Calculated maximum shift of a host atom, outward shift of the neighbours and density of states near the Fermi level for boron vacancies in crystals that contain boron

Calculated with PBEsol in VASP: maximum shift of a host atom, outward shift of the neighbours and density of states near the Fermi level of 7 boron vacancies in crystals that contain boron.

```
crystal  crystal structure                                                                 defect  max. shift of a host atom (Å)  mean outward shift of neighbours (Å)  DOS within 0.4 eV of the Fermi level (states/eV per atom)
W3MoB8                P3m1                              B vacancy (site 8 of 8), cell of 47 atoms                           0.06                                  -0.1                                                      0.281
GdB6                 Pm-3m                                            B vacancy, cell of 27 atoms                           0.08                                  -0.1                                                      0.424
Co23B6               Fm-3m                                            B vacancy, cell of 28 atoms                           0.06                                   0.0                                                      1.132
NiB                   Cmcm                                            B vacancy, cell of 23 atoms                           0.09                                   0.0                                                      0.349
TiTaB4              P6/mmm                                            B vacancy, cell of 23 atoms                           0.03                                   0.0                                                      0.166
LaCo2B2             I4/mmm                                            B vacancy, cell of 24 atoms                           0.05                                   0.0                                                      0.584
Sc2BC2              I4/mmm  B vacancy, −0.75% biaxial strain in the (001) plane, cell of 24 atoms                           0.22                                   0.2                                                      0.368
```

Of all entries, the B vacancy in Sc2BC2 shows the largest maximum shift of a host atom (0.22 Å) and the B vacancy in TiTaB4 the smallest (0.03 Å). Sorting by outward shift of the neighbours does not bring out any clear order in maximum shift of a host atom.